Density of states near the Fermi level and substitution energy of sulfur-doped crystals

The density of states near the Fermi level and substitution energy shown here for 10 sulfur-doped crystals were obtained by calculation, with r2SCAN as the method and the unnamed code as the program.

\begin{tabular}{lrrrr}
\hline
crystal & crystal structure & defect & DOS within 0.4 eV of the Fermi level (states/eV per atom) & substitution energy (eV) \\
\hline
Sc3InO & Pm-3m & S-doped, cell of 35 atoms & 0.702 & 3.012 \\
Ta2F & Fmmm & S-doped, cell of 36 atoms & 0.615 & 2.002 \\
Ti2AlC & P6\_3/mmc & S-doped, cell of 32 atoms & 0.417 & 0.132 \\
WMoN2 & P6\_3/mmc & S-doped, cell of 32 atoms & 0.417 & 2.229 \\
NbMo3C2N2 & P3m1 & S-doped, +1.2\% biaxial strain in the (0001) plane, cell of 32 atoms & 0.284 & 1.482 \\
Sr2Cu3O5 & Cmmm & S-doped, cell of 40 atoms & 0.255 & 2.326 \\
Ti4C3N & Pm-3m & S-doped, cell of 32 atoms & 0.253 & 2.155 \\
BaCu4As2 & R-3m & S-doped, cell of 28 atoms & 0.242 & -0.294 \\
Ba2NaTa3O9 & P-3m1 & S-doped, cell of 30 atoms & 0.211 & 3.703 \\
Ta4N5 & I4/m & S-doped, cell of 36 atoms & 0.191 & 2.569 \\
\hline
\end{tabular}

The substitution energy and the density of states near the Fermi level do not appear to be connected in any evident way here. The highest density of states near the Fermi level in the table belongs to S-doped Sc3InO, at 0.702 states/eV per atom, and the lowest to S-doped Ta4N5, at 0.191 states/eV per atom.

All defects here are neutral. Their energies are given for atoms exchanged with the pure elements.